### Computed maximum shift of a host atom, defect formation energy and outward shift of the neighbours of point defects in crystals that contain tin

The table lists the maximum shift of a host atom, defect formation energy and outward shift of the neighbours of 11 point defects in crystals that contain tin. All values were calculated with PET-OMat-S in UPET 0.3.1.

| crystal | crystal structure | defect | max. shift of a host atom (Å) | defect formation energy (eV) | mean outward shift of neighbours (Å) |
|---|---|---|---|---|---|
| Ni2Cu3AgSn2 | Pm | Sn vacancy (site 2 of 2), cell of 31 atoms | 2.45 | 1.006 | -0.3 |
| Si7Sn | I-42m | Si vacancy (site 2 of 3), cell of 31 atoms | 0.90 | 2.676 | -0.3 |
| SiGeSn2 | P3m1 | Sn vacancy (next to 4 Sn), cell of 31 atoms | 0.62 | 0.670 | -0.5 |
| Si2Ge3Sn | Cm | Si vacancy (site 1 of 3), cell of 35 atoms | 0.49 | 1.728 | -0.3 |
| SnPb4S5 | Immm | Pb vacancy (site 2 of 2), cell of 29 atoms | 0.33 | 1.483 | 0.1 |
| Sn3Pb5Se8 | P2/m | Se vacancy (site 3 of 5), cell of 31 atoms | 0.26 | 2.093 | 0.0 |
| Ge3Sn3N8 | R3 | N vacancy (next to 3 Sn), cell of 27 atoms | 0.19 | 0.304 | -0.2 |
| Sc2Ni2Sn | P4/mbm | Sn vacancy, cell of 29 atoms | 0.11 | 2.703 | 0.0 |
| SiGeSnN4 | Pm | N vacancy (site 4 of 8), cell of 27 atoms | 0.08 | 4.410 | 0.0 |
| SnAs | rock salt | Sn-on-As antisite, cell of 32 atoms | 0.08 | 0.528 | 0.1 |
| Pd5GeSn | P4/mmm | Pd-on-Sn antisite, cell of 28 atoms | 0.03 | 1.681 | 0.0 |

Among these crystals, the maximum shift of a host atom of the Sn vacancy in Ni2Cu3AgSn2 is largest, at 2.45 Å. The maximum shift of a host atom of the Pd-on-Sn antisite in Pd5GeSn is smallest, at 0.03 Å. As a rule of thumb, a larger outward shift of the neighbours comes with a smaller maximum shift of a host atom in this table. Some crystals do not follow it. The Pb vacancy in SnPb4S5 is an exception. Its outward shift of the neighbours is larger than that of the Sn vacancy in Sc2Ni2Sn (0.1 Å against 0.0 Å). Yet its maximum shift of a host atom is larger: 0.33 Å against 0.11 Å. All defects carry no charge. Atoms are exchanged with the pure elements when computing the energies.